**Formation energy, volume per atom and band gap calculated for crystals of space group Cm**

For 9 crystals of space group Cm, the formation energy, volume per atom and band gap were obtained from SCAN calculations in VASP and are collected in the following table.

| crystal | formation energy (eV/atom) | volume per atom (Å³) | band gap (eV) |
|---|---|---|---|
| ScAl2InO6 | -3.011 | 11.0 | 2.94 |
| ScIn3O6 | -2.295 | 12.9 | 2.38 |
| ZnCdSn2O6 | -1.693 | 13.0 | 1.41 |
| AlInSe3 | -0.735 | 24.4 | 1.07 |
| Si5Sn3 | 0.243 | 25.0 | 0.00 |
| Si4GeSn3 | 0.226 | 25.5 | 0.00 |
| Ge6Te5Se | -0.065 | 26.1 | 0.53 |
| Si2Ge3Sn3 | 0.172 | 26.4 | 0.00 |
| Si6GeSn5 | 0.254 | 27.8 | 0.15 |

In most cases, the band gap is smaller where the formation energy is higher. Contrary to this tendency, Si6GeSn5 has a higher formation energy than Si4GeSn3 (0.254 eV/atom against 0.226 eV/atom), while its band gap is larger (0.15 eV against 0.00 eV). A mean band gap of 2.24 eV is obtained for the 3 crystals that contain oxygen, and one of 0.29 eV for the remaining crystals.